## Calculated band gap, ionisation energy and electron affinity for films that contain selenium

Calculations with PBE in CP2K 2026.2 gave the band gap, ionisation energy and electron affinity of the 17 films that contain selenium listed here. The crystal structures had been relaxed beforehand with LDA.

| crystal | crystal structure | film | band gap (eV) | ionisation energy (eV) | electron affinity (eV) |
|---|---|---|---|---|---|
| ZnSe(110) | zinc blende | 7.9 Å | 2.05 | 5.579 | 3.53 |
| Mg2SeS(11-20) | R3m | 6.1 Å | 2.83 | 6.144 | 3.32 |
| ZnCdTeSe(11-20) | R3m | 10.5 Å | 1.34 | 5.189 | 3.85 |
| PdPtSe2S2(010) | P2_1/c | 5.6 Å | 0.26 | 5.121 | 4.86 |
| Sb4Te3Se3(010) | Cm | 4.1 Å | 1.20 | 4.478 | 3.28 |
| Sc2SeS2(100) | I-4m2 | 7.5 Å | 0.44 | 5.747 | 5.30 |
| MgSnSeS(11-20) | R3m | 5.9 Å | 1.71 | 4.998 | 3.29 |
| LiSbSe2(010) | Cm | 8.4 Å | 0.21 | 4.968 | 4.76 |
| K2Se(111) | antifluorite | 8.6 Å | 2.11 | 3.362 | 1.25 |
| Bi2SeO2(101) | I4/mmm | 11.0 Å | 1.44 | 4.521 | 3.08 |
| TlSe(101) | I4/mcm | 5.2 Å | 0.68 | 4.493 | 3.81 |
| Cd3Te2Se(11-20) | P3m1 | 6.7 Å | 1.68 | 5.237 | 3.55 |
| GaCuSe2(110) | I-42d | 3.9 Å | 1.93 | 5.501 | 3.57 |
| Zn5Se2S3(11-20) | R3m | 7.6 Å | 2.47 | 5.878 | 3.41 |
| Pt3Se4S2(010) | Cm | 3.7 Å | 0.21 | 4.621 | 4.41 |
| Zn3Cd2Se2S3(11-20) | R3m | 3.9 Å | 2.50 | 5.935 | 3.43 |
| Pb2TeSe(11-20) | R-3m | 8.8 Å | 0.85 | 4.569 | 3.72 |

Sc2SeS2(100) showed the largest electron affinity in the table (5.30 eV), while the smallest electron affinity, 1.25 eV, was found for K2Se(111). The crystals with the larger band gap generally had the smaller electron affinity. Not every crystal followed this tendency. ZnSe(110), with a band gap of 2.05 eV, had a larger band gap than Sb4Te3Se3(010) (1.20 eV), yet its electron affinity of 3.53 eV was larger than the 3.28 eV of Sb4Te3Se3(010).